Using GPAW and PBEsol, the elastic constant C12 and elastic constant C13 were calculated for 9 crystals of space group P4/mmm, as listed in the table below.

| crystal | C12 (GPa) | C13 (GPa) |
|---|---|---|
| Ga2FePt | 196.0 | 174.11 |
| HfTiCN | 191.3 | 107.14 |
| SrNiO2 | 137.4 | 63.37 |
| MgPd | 72.9 | 100.46 |
| AlPbS2F | 65.1 | 44.85 |
| FeCu | 57.1 | 168.56 |
| Cs2LiInCl6 | 14.5 | 10.19 |
| Rb2LiInCl6 | 13.4 | 10.08 |
| K2LiInCl6 | 13.2 | 10.31 |

The elastic constant C13 ranges from 10.08 GPa for Rb2LiInCl6 up to 174.11 GPa for Ga2FePt. Crystals with a higher elastic constant C13 mostly have a higher elastic constant C12 as well. FeCu does not fit this tendency. Its elastic constant C13 is higher than that of SrNiO2 (168.56 GPa against 63.37 GPa), yet its elastic constant C12 is lower (57.1 GPa against 137.4 GPa). For the 3 crystals that contain indium, the mean elastic constant C13 is 10.19 GPa, while the other crystals average 109.75 GPa. In the series K2LiInCl6 10.31 GPa, Rb2LiInCl6 10.08 GPa, Cs2LiInCl6 10.19 GPa, only one element changes, moving down its group, but the elastic constant C13 follows no single direction.